Using the unnamed code with PBEsol, I calculated the density, band gap and formation energy of 11 crystals of space group C222, as listed below. Band gaps calculated with PBEsol are usually smaller than measured ones.

| crystal | density (g/cm³) | band gap (eV) | formation energy (eV/atom) |
|---|---|---|---|
| TiSi2O6 | 2.353 | 4.25 | -2.8953 |
| Zr2TiO6 | 2.603 | 4.19 | -3.1033 |
| Hf2SnO6 | 4.370 | 3.67 | -2.5600 |
| Al5InSb6 | 4.523 | 1.05 | -0.1107 |
| ZrTi2NbSi6Ge2 | 5.492 | 0.00 | -0.6083 |
| Si3Sn9O16 | 5.854 | 1.09 | -1.7779 |
| Ge3Sn9O16 | 6.053 | 1.34 | -1.4958 |
| LaScTa2O8 | 6.314 | 2.49 | -3.1884 |
| K4AuPd3Pb4 | 8.114 | 0.00 | -0.2131 |
| AuSn2Sb2 | 8.857 | 0.00 | -0.0065 |
| TaV2Ge6 | 8.956 | 0.00 | -0.2748 |

I split the table into the 6 crystals that contain oxygen and the remainder. The mean band gap was 2.84 eV for the first group and 0.21 eV for the second. The band gap and the formation energy tended to move in opposite directions: where the band gap was larger, the formation energy was mostly lower. One exception was Al5InSb6: its band gap was larger than that of ZrTi2NbSi6Ge2 (1.05 eV against 0.00 eV), yet its formation energy was higher (-0.1107 eV/atom against -0.6083 eV/atom).